Table of maximum zone-centre phonon frequency without LO shift and band gap for crystals that contain aluminium

This table covers 8 crystals that contain aluminium. Their maximum zone-centre phonon frequency without LO shift and band gap were calculated with LAK using VASP 6.6.1.

```
crystal           structure  max. phonon at Γ, no LO shift (cm⁻¹)  band gap (eV)
AlPt              CsCl type                                210.39           0.00
Al2SbP                  R3m                                422.85           0.98
Al2SbAs                 R3m                                355.95           1.01
Al2InAsP2              P3m1                                427.88           1.45
Al4As3P                Pmm2                                417.98           2.05
AlAs               wurtzite                                368.54           2.39
LaAlO3     cubic perovskite                                655.47           4.11
AlN               rock salt                                484.14           5.80
```

In most cases, a crystal whose band gap is larger also has a higher maximum zone-centre phonon frequency without LO shift. Against the trend, AlAs combines a larger band gap than Al2SbP (2.39 eV versus 0.98 eV) with a lower maximum zone-centre phonon frequency without LO shift (368.54 cm⁻¹ versus 422.85 cm⁻¹).